Worked example with crystals of space group I-4: lattice parameter c and mean nearest-neighbour distance

Below you will find 7 crystals of space group I-4. Their lattice parameter c and mean nearest-neighbour distance were calculated with N12, and VASP was the program used. The column with the mean atomic mass is worked out from the formula and is not an output of the calculations.

```json
[
  {"crystal": "Zr2SiGeO8", "c (Å)": 10.4805, "mean atomic mass (u)": 34.3, "mean nearest-neighbour distance (Å)": 1.7710},
  {"crystal": "Zr2TiGeO8", "c (Å)": 10.4484, "mean atomic mass (u)": 35.9, "mean nearest-neighbour distance (Å)": 1.8548},
  {"crystal": "Zr2GeSnO8", "c (Å)": 10.5252, "mean atomic mass (u)": 41.8, "mean nearest-neighbour distance (Å)": 1.9145},
  {"crystal": "AlAgSiS4", "c (Å)": 9.3777, "mean atomic mass (u)": 41.6, "mean nearest-neighbour distance (Å)": 2.1865},
  {"crystal": "Al2AgAuS4", "c (Å)": 10.4002, "mean atomic mass (u)": 60.9, "mean nearest-neighbour distance (Å)": 2.3077},
  {"crystal": "LiGa2AgSe4", "c (Å)": 10.9114, "mean atomic mass (u)": 71.3, "mean nearest-neighbour distance (Å)": 2.4555},
  {"crystal": "CaMgInAgSe4", "c (Å)": 11.7357, "mean atomic mass (u)": 75.4, "mean nearest-neighbour distance (Å)": 2.6035}
]
```

Among these crystals, CaMgInAgSe4 has the largest mean nearest-neighbour distance (2.6035 Å). The smallest value, 1.7710 Å, is found for Zr2SiGeO8. One trend stands out: when the mean nearest-neighbour distance is larger, the mean atomic mass is in most cases higher too. Exceptions do occur, such as AlAgSiS4 compared with Zr2GeSnO8. With 2.1865 Å against 1.9145 Å, AlAgSiS4 has the larger mean nearest-neighbour distance, but its mean atomic mass (41.6 u) is lower than that of Zr2GeSnO8 (41.8 u).

Calculations of this kind do not tell us whether all of these crystals can be made, and some of them exist only on paper.